### A table of density, formation energy and mean nearest-neighbour distance for crystals of four elements

Below are 15 crystals of four elements. For each one the table gives the density, formation energy and mean nearest-neighbour distance, as calculated with PET-OMat-S in UPET 0.3.1.

```
crystal	density (g/cm³)	formation energy (eV/atom)	mean nearest-neighbour distance (Å)
NaGaP2S7 (C2)	2.3	-0.4486	2.18
Al5GaAs3N3 (P3m1)	4.0	-0.4681	2.10
GeSnPb2Cl8 (Pm)	4.1	-1.2005	2.69
Al2GaBN4 (Cm)	4.1	-0.9448	1.75
InCu2BS4 (I-4)	4.4	-0.3965	2.12
In2Cu2TeS3 (C2)	5.1	-0.4161	2.41
InCuSeS (C2)	5.1	-0.4085	2.42
Pr3BePSe4 (P-43m)	5.1	-1.3726	2.55
Lu2Sc6CN (Fm-3m)	5.3	-0.3477	2.51
InGeSbSe4 (I-4m2)	5.6	-0.2275	2.74
Al5Ni2PtRu2 (P4/mmm)	8.1	-0.7206	2.54
Zr3HfCN3 (Amm2)	8.6	-1.6333	2.28
Co3Mo3SiGe2 (P-6)	8.9	-0.2115	2.40
ZrHfNb2N4 (Pmc2_1)	9.4	-1.4108	2.24
MnFe2Ni2Pt3 (Cmmm)	13.5	-0.1934	2.62
```

No clear pattern connects formation energy with mean nearest-neighbour distance across the table.